UPET calculations with PET-OMAD-S+D3(BJ) gave the Young's modulus and elastic constant C44 of the 6 crystals that contain carbon set out in the table.

| crystal | structure | Young's modulus (GPa) | C44 (GPa) |
|---|---|---|---|
| SnC7 | P-43m | 483.13 | 250 |
| Si5GeC6 | P3m1 | 405.01 | 146 |
| Si5PbC6 | P31m | 362.74 | 125 |
| Si2SnC3 | P3m1 | 308.34 | 108 |
| HfSiC2 | P6_3mc | 159.50 | 36 |
| ZrSiC2 | R3m | 147.92 | 22 |

If the table is sorted by elastic constant C44, it is sorted by Young's modulus too, without exception.